### Computed band gaps of crystals of space group Cmc2_1

The following 9 crystals of space group Cmc2_1 were calculated with PW91 in GPAW. The table gives their band gaps. The calculations use geometries relaxed earlier with PBEsol. No calculation is needed for the mean atomic mass, which is fixed by the formula.

| crystal | mean atomic mass (u) | band gap (eV) |
|---|---|---|
| Al3PN2 | 23 | 2.528 |
| Ti2N2O | 28 | 2.161 |
| Si3GeC2 | 30 | 0.000 |
| AlGaInN3 | 42 | 1.468 |
| Al3As2P | 44 | 1.851 |
| Ga2InN3 | 49 | 1.100 |
| Al3Sb2P | 59 | 1.381 |
| GeSn3C2 | 75 | 0.000 |
| GePb3C2 | 120 | 0.000 |

The mean atomic mass mostly decreases as the band gap increases, with some exceptions. Al3Sb2P is an exception to this: its band gap is larger than that of Si3GeC2 (1.381 eV against 0.000 eV), yet its mean atomic mass is higher (59 u against 30 u).